## Table of band gap, density, volume per atom and effective hole mass for crystals that contain oxygen

The band gap, density, volume per atom and effective hole mass in the following table are calculated values. They were obtained with PBEsol+U in VASP for 10 crystals that contain oxygen.

| crystal | band gap (eV) | density (g/cm³) | volume per atom (Å³) | hole mass (mₑ) |
|---|---|---|---|---|
| Ba3CdP2O (P4/mmm) | 0.40 | 4.57 | 31.28 | 0.29 |
| Ba3ZnP2O (P4/mmm) | 0.41 | 4.39 | 30.01 | 0.31 |
| TiSnPb2O6 (Fm-3m) | 2.58 | 8.70 | 12.92 | 0.79 |
| NaTi2BiO6 (R3) | 2.69 | 5.95 | 11.83 | 2.10 |
| Mg3Cd2O5 (I4/mmm) | 0.81 | 5.62 | 11.17 | 0.68 |
| MgZnRh4O8 (F-43m) | 0.90 | 6.88 | 10.85 | 2.71 |
| Ti3GeO8 (P2/m) | 1.93 | 4.55 | 10.47 | 1.77 |
| ZnAl3GaCdO8 (R3m) | 2.91 | 5.31 | 10.20 | 1.10 |
| HfSi2SnO8 (Immm) | 2.50 | 6.63 | 10.04 | 1.52 |
| MgZnCo4O8 (F-43m) | 2.26 | 5.88 | 9.15 | 3.20 |

The largest effective hole mass in the table belongs to MgZnCo4O8 and the smallest effective hole mass to Ba3CdP2O. Crystals with a larger effective hole mass tend to have a smaller volume per atom. Not every pair fits. Take NaTi2BiO6 (effective hole mass 2.10 mₑ, volume per atom 11.83 Å³) and ZnAl3GaCdO8 (effective hole mass 1.10 mₑ, volume per atom 10.20 Å³): NaTi2BiO6 has the larger effective hole mass, yet its volume per atom is larger.